**Data brief: volume per atom and density of crystals that contain chromium**

Calculations with MACE-MPA-0 in MACE gave the volume per atom and density of 17 crystals that contain chromium, which are listed in the table. Unlike the other columns, the mean atomic mass came from the formula rather than from the calculations.

```
crystal      structure  volume per atom (Å³)  mean atomic mass (u)  density (g/cm³)
CrS2             I-42d                  24.0                    39             2.68
Ti2CrAl12Mo     P4/mmm                  15.0                    35             3.93
CrFeAs2         Pmc2_1                  14.3                    64             7.48
CrMo         CsCl type                  13.7                    74             8.96
Cr2AgBiO8          I-4                  13.3                    46             5.73
Ti2CrSi6          C222                  13.2                    35             4.40
Cr2PdRuP4        P-3m1                  13.2                    54             6.86
Cr2GaAuO4         C2/m                  12.7                    54             7.08
CrFeSiGe          P2_1                  12.5                    52             6.95
LaCrO3            R-3c                  12.3                    48             6.46
NbCr2MoN2         P4mm                  11.0                    53             8.05
Cr3CuN           Pm-3m                  10.6                    47             7.30
CrFeO3             R32                  10.5                    31             4.93
Cr2O3             R-3c                  10.3                    30             4.92
CrMo2N3         Cmc2_1                   9.5                    48             8.36
CrHO2             Pnma                   8.4                    21             4.20
CrB           I4_1/amd                   8.2                    31             6.34
```

Across the table, the density ranged from 2.68 g/cm³ for CrS2 to 8.96 g/cm³ for CrMo. Where the mean atomic mass was higher, the density was usually higher too. CrS2 and Cr2O3 went against this tendency. CrS2 had the higher mean atomic mass (39 u against 30 u), yet its density (2.68 g/cm³) was lower than that of Cr2O3 (4.92 g/cm³). CrS2 was less dense than Cr2O3 even though its atoms were heavier. The reason was that they took up more room, with a volume per atom of 24.0 Å³ against 10.3 Å³. Density is the mean atomic mass divided by the volume per atom, so the extra room more than offset the heavier atoms.